**Computed distance to the site's neighbours and change in volume per atom of point defects in crystals that contain magnesium**

For 19 point defects in crystals that contain magnesium, the table gives distance to the site's neighbours and change in volume per atom. The values come from PET-OMat-S calculations run in UPET.

| crystal | crystal structure | defect | mean distance to neighbours (Å) | change in volume (%) |
|---|---|---|---|---|
| MgZn4CdO6 | Cm | Ga-doped, cell of 24 atoms | 1.93 | 1.1 |
| MgZnCdO3 | Cm | Ni-doped, cell of 36 atoms | 2.00 | -0.1 |
| MgAl2O4 | Cmcm | Ga-doped, cell of 70 atoms | 2.01 | 0.6 |
| MgZn2CdO4 | Pm | 12.5% N | 2.07 | 0.5 |
| MgMnO3 | R-3 | Sn-doped, cell of 40 atoms | 2.10 | 2.3 |
| MgZnO2 | P-4m2 | In-doped, cell of 32 atoms | 2.12 | 2.8 |
| Mg4TiN4 | P-43m | 12.5% C | 2.21 | 2.2 |
| Mg2AsN3 | Cmc2_1 | Se-doped, cell of 48 atoms | 2.33 | 3.1 |
| Mg2TiO4 | spinel | 3.12% Cl | 2.38 | 1.6 |
| MgAl2C2 | P-3m1 | 25% P | 2.42 | 14.9 |
| MgZn3Te4 | Amm2 | 12.5% Sb, −0.75% biaxial strain in the (001) plane | 2.65 | 0.5 |
| MgAl2Ir | Heusler | Ag-doped, cell of 32 atoms | 2.66 | 0.0 |
| Mg2SeS | P-4m2 | Cl-doped, cell of 32 atoms | 2.67 | -0.4 |
| Mg3Sb2 | P-3m1 | Cu-doped, −1.5% biaxial strain in the (0001) plane, cell of 45 atoms | 2.71 | 0.1 |
| MgInBr3 | Pnma | 4.17% Te | 2.87 | 1.0 |
| MgZn2Cd3Te6 | P3m1 | Cl-doped, cell of 36 atoms | 2.99 | 0.4 |
| MgCu4Sn | F-43m | Pb-doped, cell of 24 atoms | 3.00 | 1.1 |
| Mg2Au3 | P-3m1 | 16.7% Pb | 3.16 | 2.9 |
| Mg2Sc | I4_1/amd | 6.25% In | 3.32 | -0.3 |

MgAl2C2 with 25% P and Cl-doped Mg2SeS mark the two ends of the range in change in volume per atom, with 14.9 % and -0.4 %. The change in volume per atom and the distance to the site's neighbours of these crystals vary independently, as far as the table shows. The mean change in volume per atom is 5.2 % among the 3 crystals that contain aluminium and 1.2 % among the others.